Using LDA in CP2K, we calculated the outward shift of the neighbours, defect formation energy and maximum shift of a host atom of 10 point defects in crystals that contain mercury, and the results are listed below.

\begin{tabular}{lrrrrr}
\hline
crystal & crystal structure & defect & mean outward shift of neighbours (Å) & defect formation energy (eV) & max. shift of a host atom (Å) \\
\hline
CuAgHgSnTe4 & I-4 & Sn vacancy, cell of 31 atoms & -0.36 & 2.07 & 0.4 \\
Hg2SeS & P-4m2 & Hg vacancy, cell of 31 atoms & -0.27 & 1.85 & 0.4 \\
Cd4Hg2Se3S3 & Cm & Cd vacancy (site 4 of 4), cell of 23 atoms & -0.23 & 3.23 & 0.3 \\
CdHg2S3 & P3m1 & Hg vacancy (site 1 of 2), cell of 23 atoms & -0.19 & 2.52 & 0.2 \\
CdHgTeSe & Pmm2 & Se vacancy, cell of 31 atoms & -0.14 & 2.21 & 0.9 \\
ZnHgSe2 & R3m & Zn vacancy, cell of 27 atoms & -0.12 & 2.62 & 0.3 \\
Hg2SO4 & P2/c & Hg vacancy, cell of 27 atoms & -0.09 & 2.09 & 0.5 \\
Cd3Hg3Te4Se2 & Cm & Se vacancy (site 1 of 2), cell of 23 atoms & -0.08 & 2.03 & 1.4 \\
ZnHg2Te2S & Imm2 & Te-on-S antisite, cell of 30 atoms & 0.24 & 0.41 & 0.3 \\
Hg3Te2Br2 & I2\_13 & Br vacancy, cell of 27 atoms & 0.38 & 2.31 & 0.4 \\
\hline
\end{tabular}

In this table, maximum shift of a host atom and outward shift of the neighbours show no clear relation to each other.

For the defects, charge is zero, and energies are for exchanging atoms with the pure elements.